# Calculated maximum zone-centre phonon frequency without LO shift and band gap of crystals of space group P-6m2 that contain nitrogen

Here you'll find 8 crystals of space group P-6m2 that contain nitrogen. For each, the maximum zone-centre phonon frequency without LO shift and band gap were calculated with rev-vdW-DF2 in VASP.

| crystal | max. phonon at Γ, no LO shift (cm⁻¹) | band gap (eV) |
|---|---|---|
| GaN | 710 | 1.26 |
| SiSnN2 | 766 | 0.00 |
| AlN | 847 | 1.79 |
| InBN2 | 885 | 0.00 |
| B3SbN2 | 1272 | 0.00 |
| BN | 1345 | 4.29 |
| B3AsN2 | 1400 | 0.00 |
| B4PN3 | 1646 | 0.21 |

For this set, the band gap and the maximum zone-centre phonon frequency without LO shift look largely unrelated. The highest maximum zone-centre phonon frequency without LO shift in the table belongs to B4PN3, at 1646 cm⁻¹, and the lowest maximum zone-centre phonon frequency without LO shift belongs to GaN, at 710 cm⁻¹.